Calculations with PET-MAD-S 1.6 in UPET 0.3.1 gave mean nearest-neighbour distances for 11 crystals that contain manganese, as tabulated below. Unlike the other columns, mean atomic mass follows from the formula alone.

| crystal | structure | mean atomic mass (u) | mean nearest-neighbour distance (Å) |
|---|---|---|---|
| Mn2WSn | Heusler | 103 | 2.620 |
| Mn2FeNi | P4/mmm | 56 | 2.419 |
| LuMn4Al8 | I4/mmm | 47 | 2.547 |
| Hf2MnCo | P4/mmm | 118 | 2.709 |
| MnBe2 | P6_3/mmc | 24 | 2.146 |
| MnCu | R-3m | 59 | 2.437 |
| VMnP2 | Pmn2_1 | 42 | 2.296 |
| NbMn | R-3m | 74 | 2.570 |
| HfMn2 | P6_3/mmc | 96 | 2.533 |
| VMn | CsCl type | 53 | 2.477 |
| TaNbV3Mn | R3m | 80 | 2.573 |

Hf2MnCo has the largest mean nearest-neighbour distance, 2.709 Å, and MnBe2 the smallest, 2.146 Å. Mean atomic mass and mean nearest-neighbour distance tend to rise together: where mean atomic mass is higher, mean nearest-neighbour distance is usually larger. MnCu and LuMn4Al8 do not fit this pattern. Mean atomic mass is higher for MnCu (59 u against 47 u), while its mean nearest-neighbour distance is smaller (2.437 Å against 2.547 Å).